The following table holds calculated bulk modulus, longitudinal speed of sound and volume per atom for 8 crystals of four elements. The calculations used r2SCAN and were run in the unnamed plane-wave code.

```
crystal,structure,bulk modulus (GPa),longitudinal speed of sound (km/s),volume per atom (Å³)
RbSr2AsBr2,P-6m2,25,3.37,35.5
ZrTa2SiC4,P3m1,187,5.83,13.6
Ba2ZrTiO6,P4/mmm,169,7.15,13.8
Ta2NbCN2,Amm2,306,6.78,11.6
ZnBe3SeS3,R3m,86,6.79,16.4
Sr3Zr2RuO9,P-3m1,175,7.01,13.5
Al2Ga2As3P,Fmm2,78,5.81,22.2
Ta3Mo3CN5,P2,360,7.45,10.5
```

The bulk modulus ranges from 25 GPa for RbSr2AsBr2 to 360 GPa for Ta3Mo3CN5. As a tendency, the volume per atom is smaller in those crystals whose bulk modulus is higher. ZrTa2SiC4 and Sr3Zr2RuO9 depart from this pattern. The bulk modulus is higher for ZrTa2SiC4 (187 GPa) than for Sr3Zr2RuO9 (175 GPa), yet the volume per atom of ZrTa2SiC4, at 13.6 Å³, is larger than the 13.5 Å³ found for Sr3Zr2RuO9.